The mean nearest-neighbour distance, basal-plane lattice thermal conductivity at 300 K and maximum zone-centre phonon frequency without LO shift of crystals that contain nitrogen

The table collects calculated mean nearest-neighbour distance, basal-plane lattice thermal conductivity at 300 K and maximum zone-centre phonon frequency without LO shift for 15 crystals that contain nitrogen. The method was PET-OMAD-S, and the program UPET.

| crystal | structure | mean nearest-neighbour distance (Å) | basal-plane lattice thermal conductivity at 300 K (W/(m K)) | max. phonon at Γ, no LO shift (cm⁻¹) |
|---|---|---|---|---|
| BNO4 | I-4 | 1.39 | 75.9 | 973 |
| Sc2GaInN4 | R-3m | 2.21 | 8.4 | 643 |
| GaInN2 | P-4m2 | 2.02 | 90.6 | 607 |
| Al2InN3 | I-4m2 | 1.95 | 102.8 | 707 |
| ScAlN2 | P3m1 | 1.94 | 77.0 | 666 |
| YSc2InN4 | R-3m | 2.28 | 10.6 | 627 |
| Ga3In2N5 | R3m | 1.99 | 60.5 | 687 |
| YSc2In2N5 | R-3m | 2.29 | 8.1 | 615 |
| Sc2InN3 | P-3m1 | 2.25 | 11.9 | 617 |
| AlBN2 | P-4m2 | 1.69 | 120.2 | 922 |
| B3AsN2 | I-4m2 | 1.69 | 136.6 | 931 |
| AlN | R3m | 1.89 | 238.0 | 836 |
| Sc2AlIn2N5 | R-3m | 2.22 | 8.0 | 648 |
| GaInB2N4 | I-4 | 1.71 | 35.6 | 845 |
| ScAl2N3 | I-4m2 | 1.94 | 126.1 | 736 |

As a rule, though not always, the crystals whose basal-plane lattice thermal conductivity at 300 K is higher are those whose mean nearest-neighbour distance is smaller. The tendency has exceptions. One is ScAl2N3, which has a higher basal-plane lattice thermal conductivity at 300 K than BNO4 (126.1 W/(m K) against 75.9 W/(m K)) but a mean nearest-neighbour distance of 1.94 Å, larger than the 1.39 Å of BNO4. Compare BNO4 and ScAlN2. Their basal-plane lattice thermal conductivity at 300 K is almost equal, at 75.9 W/(m K) and 77.0 W/(m K), whereas the mean nearest-neighbour distance is 1.39 Å for the one and 1.94 Å for the other. No crystal in the table exceeds AlN in basal-plane lattice thermal conductivity at 300 K, which reaches 238.0 W/(m K) there, and none falls below Sc2AlIn2N5, at 8.0 W/(m K). If we separate the 9 crystals that contain indium from the rest, we find a mean basal-plane lattice thermal conductivity at 300 K of 37.4 W/(m K) for them and of 129.0 W/(m K) for the others.